For 13 crystals of space group R-3m that contain chlorine, the mean nearest-neighbour distance, formation energy and band gap given here were computed with r2SCAN, using the unnamed plane-wave code.

\begin{tabular}{lrrr}
\hline
crystal & mean nearest-neighbour distance (Å) & formation energy (eV/atom) & band gap (eV) \\
\hline
NaLiCl2 & 2.65 & -2.0705 & 6.4 \\
Cs2WBr3Cl3 & 2.73 & -1.4827 & 0.0 \\
SrNiCl6 & 2.33 & -1.3698 & 0.3 \\
LiAgCl2 & 2.64 & -1.3382 & 3.1 \\
Li5NCl2 & 2.19 & -1.2744 & 2.6 \\
LiCuCl2 & 2.55 & -1.2279 & 2.5 \\
Li2HCl & 2.32 & -1.1719 & 4.7 \\
LiAuCl2 & 2.64 & -0.9400 & 1.3 \\
Cd2AsCl & 2.81 & -0.5073 & 0.0 \\
Cd2PCl & 2.74 & -0.4976 & 0.0 \\
Cd2SbCl & 2.95 & -0.3992 & 0.0 \\
Cd2BiCl & 3.01 & -0.3270 & 0.0 \\
Ag2HCl & 2.37 & -0.1348 & 0.7 \\
\hline
\end{tabular}

There is a broad tendency for the band gap to move opposite to the mean nearest-neighbour distance, so that a larger mean nearest-neighbour distance mostly comes with a smaller band gap. Not every pair follows it, however. For NaLiCl2 the mean nearest-neighbour distance is 2.65 Å and for SrNiCl6 it is 2.33 Å, so NaLiCl2 has the larger mean nearest-neighbour distance, but its band gap of 6.4 eV is larger than the 0.3 eV found for SrNiCl6.